Crystals of three elements: calculated formation energy, mean nearest-neighbour distance and birefringence

The formation energy, mean nearest-neighbour distance and birefringence given below for 7 crystals of three elements were obtained from r2SCAN calculations performed with the unnamed plane-wave code.

```
crystal   structure  formation energy (eV/atom)  mean nearest-neighbour distance (Å)  birefringence, extraordinary less ordinary index
Tl2SiF6       Fm-3m                       -2.87                               1.9910                                             0.000
Zn4BeSe5        I-4                       -0.86                               2.3479                                             0.003
Mg2TeSe       I-42d                       -1.25                               2.6402                                             0.003
ThSn2O6       P-31m                       -2.57                               2.0998                                            -0.046
Cs2PtF6       Fm-3m                       -2.41                               2.2281                                             0.000
Sc2InN3       P-3m1                       -1.41                               2.2602                                            -0.049
CdCN2          R-3m                       -0.05                               1.5138                                             0.648
```

The birefringence ranges from -0.049 for Sc2InN3 to 0.648 for CdCN2. The birefringence and the formation energy are positively correlated in this set, in that a higher birefringence usually goes together with a higher formation energy. The trend does not hold for Tl2SiF6 and Sc2InN3. The birefringence is higher for Tl2SiF6 (0.000) than for Sc2InN3 (-0.049), but the formation energy of Tl2SiF6, -2.87 eV/atom, is lower than the -1.41 eV/atom of Sc2InN3.